Calculated minimum direct gap and refractive index of crystals of two elements

VASP 6.6.1 was used with PBEsol to calculate the minimum direct gap and refractive index of the 8 crystals of two elements tabulated below. Structures were taken as relaxed with PBE prior to the calculations reported here.

| crystal | structure | minimum direct gap (eV) | long-wavelength refractive index |
|---|---|---|---|
| GaN | zinc blende | 1.5 | 2.489 |
| ZnS | wurtzite | 1.9 | 2.452 |
| PbI2 | rutile | 2.1 | 2.532 |
| MgTe | wurtzite | 2.3 | 2.359 |
| GaN | rock salt | 2.4 | 2.924 |
| PbBr2 | rutile | 2.7 | 2.231 |
| CdF2 | rutile | 2.7 | 1.613 |
| MgF2 | rutile | 6.6 | 1.412 |

As a rule, though not without exception, a higher refractive index is accompanied by a smaller minimum direct gap in this set. GaN (rock salt) and ZnS go against this tendency. The refractive index of GaN (rock salt) is higher (2.924 compared with 2.452), but its minimum direct gap, at 2.4 eV, is larger than the 1.9 eV of ZnS.

Of the crystals listed, GaN (zinc blende) has the smallest minimum direct gap (1.5 eV) and MgF2 the largest (6.6 eV). The mean minimum direct gap is 3.5 eV for the 4 crystals that have the rutile structure and 2.0 eV for those that do not.